### Calculated elastic constant C12, elastic constant C44 and formation energy of crystals of space group R-3m

Each row gives one of 9 crystals of space group R-3m. The columns hold the elastic constant C12, elastic constant C44 and formation energy, as calculated with PET-OMAD-S in UPET 0.3.1.

\begin{tabular}{lrrr}
\hline
crystal & C12 (GPa) & C44 (GPa) & formation energy (eV/atom) \\
\hline
Sc4AlN5 & 104 & 145 & -1.92 \\
HfVN2 & 163 & 191 & -1.50 \\
Zr2Nb3N5 & 143 & 189 & -1.49 \\
Ti2N & 92 & 4 & -1.46 \\
Ta3Al3N8 & 173 & 93 & -1.17 \\
YInN2 & 113 & 72 & -0.88 \\
InTlS2 & 38 & 26 & -0.55 \\
CdPbSe2 & 41 & 29 & -0.50 \\
Mg4ZnSb & 28 & 29 & -0.16 \\
\hline
\end{tabular}

The highest formation energy here is -0.16 eV/atom, for Mg4ZnSb. The lowest is -1.92 eV/atom, for Sc4AlN5. Crystals with a higher elastic constant C12 mostly have a lower formation energy. The tendency has exceptions. Ta3Al3N8 and Sc4AlN5 do not fit the tendency. The elastic constant C12 is 173 GPa for Ta3Al3N8 and 104 GPa for Sc4AlN5. The formation energy is -1.17 eV/atom for Ta3Al3N8 and -1.92 eV/atom for Sc4AlN5, so the formation energy of Ta3Al3N8 is higher. The mean formation energy is -1.40 eV/atom for the 6 crystals that contain nitrogen. It is -0.40 eV/atom for the remaining ones.